For 9 point defects in crystals that contain palladium, we calculated the gap between filled and empty levels and maximum shift of a host atom with r2SCAN, using the unnamed plane-wave code. The results are collected in the table.

| crystal | crystal structure | defect | gap between filled and empty levels (eV) | max. shift of a host atom (Å) |
|---|---|---|---|---|
| ScPdSb | half-Heusler | Sc vacancy, cell of 23 atoms | 0.0 | 0.05 |
| ZrPdSn | half-Heusler | Sn vacancy, cell of 23 atoms | 0.0 | 0.03 |
| YPdBi | half-Heusler | Y-on-Bi antisite, cell of 24 atoms | 0.0 | 0.09 |
| KPd2O3 | R-3m | K vacancy, cell of 23 atoms | 0.0 | 0.07 |
| Li2PdO2 | Immm | O interstitial, cell of 46 atoms | 1.0 | 0.35 |
| PdN2O6 | – | O vacancy (site 1 of 3), sheet, cell of 35 atoms | 2.0 | 0.14 |
| PdSnS | Pca2_1 | S-on-Pd antisite, cell of 24 atoms | 0.2 | 0.24 |
| Rb4Ni3Pd3S8 | C2 | Ni-on-Pd antisite (site 3 of 3), cell of 36 atoms | 1.1 | 0.14 |
| K2PdC2 | P-3m1 | Pd vacancy, cell of 29 atoms | 1.7 | 0.10 |

As a tendency, a crystal with a larger gap between filled and empty levels also has a larger maximum shift of a host atom. One exception is the Pd vacancy in K2PdC2, whose gap between filled and empty levels of 1.7 eV is larger than the 0.2 eV of the S-on-Pd antisite in PdSnS, whilst its maximum shift of a host atom, 0.10 Å, is smaller than 0.24 Å.